# The maximum zone-centre phonon frequency without LO shift, band gap, mean nearest-neighbour distance and formation energy of crystals that contain calcium

Using LDA in GPAW, the maximum zone-centre phonon frequency without LO shift, band gap, mean nearest-neighbour distance and formation energy were calculated for 12 crystals that contain calcium, and these values make up the table below.

```
crystal,structure,"max. phonon at Γ, no LO shift (cm⁻¹)",band gap (eV),mean nearest-neighbour distance (Å),formation energy (eV/atom)
Ca2TaAlO6,P4/mmm,843.9,1.68,2.01,-3.37
CaMoS4,I4_1/a,486.9,0.31,2.29,-0.99
CaYGeH,P-6m2,1282.7,0.00,2.45,-0.57
CaLiAs,P-6m2,469.6,0.19,2.66,-0.96
CaGe2,CdI2 type,237.0,0.00,2.66,-0.54
CaGe,Cmcm,230.3,0.00,2.79,-0.75
CaHg2Sb2,P-3m1,149.0,0.00,2.89,-0.37
Na2Ca3Te4,P-43m,233.6,2.82,3.01,-1.17
Ca2AgAu,Heusler,213.6,0.00,3.07,-0.57
BaCa2Sb2,P-3m1,189.7,1.05,3.17,-1.09
CaIn3,Cu3Au type,193.4,0.00,3.22,-0.41
Ca3Ga,Fm-3m,194.6,0.00,3.29,-0.16
```

Of all the crystals in the table, Ca3Ga has the highest formation energy at -0.16 eV/atom, while Ca2TaAlO6 has the lowest formation energy at -3.37 eV/atom. In most cases, the crystals with a higher formation energy are the ones whose band gap is smaller, so the two properties tend to change in opposite directions. When Na2Ca3Te4 and Ca2TaAlO6 are compared, the tendency is reversed: Na2Ca3Te4 has the higher formation energy, -1.17 eV/atom against -3.37 eV/atom, yet its band gap is larger, 2.82 eV against 1.68 eV.